The following table contains the band gap and formation energy of 7 crystals that contain oxygen. These values were obtained by calculation with PBE+D3(BJ), run in GPAW 26.7.0.

| crystal | structure | band gap (eV) | formation energy (eV/atom) |
|---|---|---|---|
| Ag4TeSO8 | F222 | 0.000 | −0.66 |
| TiWO4 | P-6m2 | 0.000 | −2.17 |
| V2CO2 | I-4m2 | 0.000 | −1.17 |
| RuBiO3 | R-3 | 0.000 | −0.89 |
| AgAsO2 | P4mm | 0.000 | −0.39 |
| ScTaTe2O2 | P3m1 | 0.000 | −1.55 |
| Ag2TeO4 | Fddd | 0.000 | −0.48 |

The formation energy ranged from −2.17 eV/atom for TiWO4 to −0.39 eV/atom for AgAsO2. The values did not reveal any clear connection between the formation energy and the band gap. A mean formation energy of −0.51 eV/atom was found for the 3 crystals that contain silver, against −1.45 eV/atom for the rest.